## Results for point defects in crystals that contain oxygen: change in volume per atom, distance to the site's neighbours and maximum gap near the Fermi level

Calculations with HSE06 in the unnamed code give the change in volume per atom, distance to the site's neighbours and maximum gap near the Fermi level of 10 point defects in crystals that contain oxygen, collected in the table.

```
crystal  crystal structure                      defect  change in volume (%)  mean distance to neighbours (Å)  max. gap near the Fermi level (eV)
BaZrO3    cubic perovskite                     16.7% P                11.666                           2.6124                               1.409
TaBiO4                 P-1   S-doped, cell of 24 atoms                 4.054                           2.4592                               3.566
Ba2SnO4             I4/mmm   S-doped, cell of 35 atoms                 4.274                           2.4091                               3.908
ZnO            zinc blende                     3.7% Pb                 2.264                           2.2780                               1.581
Ba3V2O8               R-3m                     12.5% P                16.486                           2.2652                               1.435
LuVO4               I4_1/a                    6.25% Se                 6.863                           2.2506                               2.279
ZnGa2O4             spinel  As-doped, cell of 28 atoms                 2.428                           2.1182                               2.144
GeO2                rutile                    12.5% Pb                 5.928                           2.0783                               3.026
GaInO3            P6_3/mmc                    7.14% Al                -0.418                           1.8744                               3.350
MgBi2O6           P4_2/mnm                    6.25% As                -1.681                           1.8664                               1.187
```

No consistent trend connects the maximum gap near the Fermi level with the distance to the site's neighbours here.